Each row of the table below is one of 10 films with (11-20) faces that contain nitrogen. The columns give the mean nearest-neighbour distance and minimum direct gap, which we calculated with LDA in CP2K 2026.2.

```
crystal              crystal structure                    film  mean nearest-neighbour distance (Å)  minimum direct gap (eV)
Ca2IN(11-20)                      R-3m                   5.6 Å                                 2.50                     0.66
Zn7Al7P5S7N2(11-20)                  –  13 Å, N at the surface                                 2.18                     1.68
GaInSbN(11-20)                     R3m                   3.9 Å                                 2.08                     1.61
AlGaPN(11-20)                      R3m                   7.1 Å                                 1.96                     0.99
Al2PN(11-20)                      P3m1                   7.0 Å                                 1.95                     1.57
Al5Ga3In2N10(11-20)                  –  8 Å, In at the surface                                 1.87                     1.46
Sc2Al5Ga3N10(11-20)                  –  8 Å, Sc at the surface                                 1.87                     2.33
GaAlN2(11-20)                        –  8 Å, Ga at the surface                                 1.85                     2.08
AlN(11-20)                    wurtzite                   9.3 Å                                 1.82                     3.25
Al5Ga3B2N10(11-20)                   –   8 Å, B at the surface                                 1.73                     2.16
```

As a rule, a larger minimum direct gap went along with a smaller mean nearest-neighbour distance in this table. The rule was a tendency, and it had exceptions. The trend did not hold for every pair. Zn7Al7P5S7N2(11-20) had the larger minimum direct gap (1.68 eV against 1.46 eV), yet its mean nearest-neighbour distance (2.18 Å) was larger than that of Al5Ga3In2N10(11-20) (1.87 Å). The minimum direct gap was largest for AlN(11-20) at 3.25 eV and smallest for Ca2IN(11-20) at 0.66 eV.